**Electron affinity, ionisation energy and minimum direct gap computed for films with (100) faces**

Listed below are 12 films with (100) faces together with their electron affinity, ionisation energy and minimum direct gap. All values were obtained from PW91 calculations performed in VASP. The crystal structures were relaxed beforehand with PBEsol.

```
crystal          crystal structure    film  electron affinity (eV)  ionisation energy (eV)  minimum direct gap (eV)
GaIn2As3(100)                I-4m2   8.4 Å                     4.0                    4.89                     0.86
TiO2(100)                   rutile   4.6 Å                     4.8                    8.06                     3.26
Sc2O3(100)                    C2/m   5.6 Å                     2.6                    6.40                     3.83
Si3C(100)                   Pmn2_1  10.0 Å                     4.4                    4.89                     0.76
AlNO4(100)                    P2_1  11.6 Å                     5.4                    7.41                     1.99
SnO2(100)                   rutile   9.5 Å                     6.5                    8.15                     1.70
HgGeSe2(100)                Pmn2_1   9.8 Å                     5.0                    5.26                     0.56
Sr2Ca2SiGe(100)             Pmn2_1   9.8 Å                     2.6                    2.88                     0.29
Sc2AlN3(100)                Cmc2_1   5.3 Å                     2.1                    2.89                     0.82
HfTiO4(100)                   C2/m  10.0 Å                     4.1                    6.06                     2.14
SiO2(100)                 P4_12_12   7.6 Å                     2.5                    8.07                     5.52
LiAlBr4(100)                  Cmmm  12.6 Å                     5.6                    6.19                     0.57
```

Values of the minimum direct gap lie between 0.29 eV, for Sr2Ca2SiGe(100), and 5.52 eV, for SiO2(100). Crystals with a higher ionisation energy tend to have a larger minimum direct gap as well, although the relation is not strict. The tendency does not hold for SnO2(100) and Sc2O3(100). Although the ionisation energy of SnO2(100) is higher (8.15 eV compared with 6.40 eV), its minimum direct gap, 1.70 eV, is smaller than that of Sc2O3(100), 3.83 eV. A similar ionisation energy does not imply a similar minimum direct gap: TiO2(100) (8.06 eV, 3.26 eV) and SiO2(100) (8.07 eV, 5.52 eV) are an example. Of the crystals listed, 6 contain oxygen. Their mean minimum direct gap is 3.07 eV, against 0.64 eV for the remainder.